# Ionisation energy and minimum direct gap of films with (110) faces

The ionisation energy and minimum direct gap shown below were not measured but calculated, with vdW-DF-C09 in SIESTA, for 6 films with (110) faces.

```
crystal,crystal structure,film,ionisation energy (eV),minimum direct gap (eV)
GaAgSe2(110),I-42d,4.2 Å,6.10,2.405
CdTe(110),zinc blende,11.7 Å,5.20,1.389
GaAs(110),zinc blende,12.1 Å,4.88,0.958
MgZnO2(110),P4/mmm,6.4 Å,4.56,2.671
InSb(110),zinc blende,6.9 Å,4.50,0.819
KH(110),rock salt,7.9 Å,3.10,3.118
```

If we sort the table by ionisation energy, GaAgSe2(110) comes out on top with 6.10 eV, and KH(110) sits at the bottom with 3.10 eV. The ionisation energy and the minimum direct gap do not seem to follow each other in any clear way for the crystals listed. Two crystals can be alike in one property and quite different in another. MgZnO2(110) and InSb(110) have nearly the same ionisation energy, 4.56 eV and 4.50 eV, but their minimum direct gap differs clearly, at 2.671 eV and 0.819 eV.